## Table of volume per atom and minimum direct gap for crystals that contain antimony

The data cover 9 crystals that contain antimony. For each one the table gives the volume per atom and minimum direct gap. We calculated them with rev-vdW-DF2, using VASP 6.6.1.

```
crystal	volume per atom (Å³)	minimum direct gap (eV)
Sb2TeSe2 (R-3m)	28.83	0.166
B2SbN3 (P-3m1)	12.25	1.745
Ge3Sb2O9 (P6_3/m)	15.02	3.136
Sb2S2O (C2/m)	21.83	1.149
Sb2O3 (Pccn)	16.51	1.944
SbTeCl (P6_3mc)	31.17	0.851
ScNiSb (half-Heusler)	18.73	1.246
Sb2S3 (P-3m1)	24.80	0.393
SnBiSbTe4 (P2_1/m)	33.43	0.215
```

- As a rule of thumb, a larger minimum direct gap comes with a smaller volume per atom in this table. Some crystals do not follow it.
- One exception is Ge3Sb2O9. It has a larger minimum direct gap than B2SbN3 (3.136 eV against 1.745 eV), but its volume per atom is larger (15.02 Å³ against 12.25 Å³).
- The largest minimum direct gap belongs to Ge3Sb2O9 (3.136 eV). The smallest minimum direct gap belongs to Sb2TeSe2 (0.166 eV).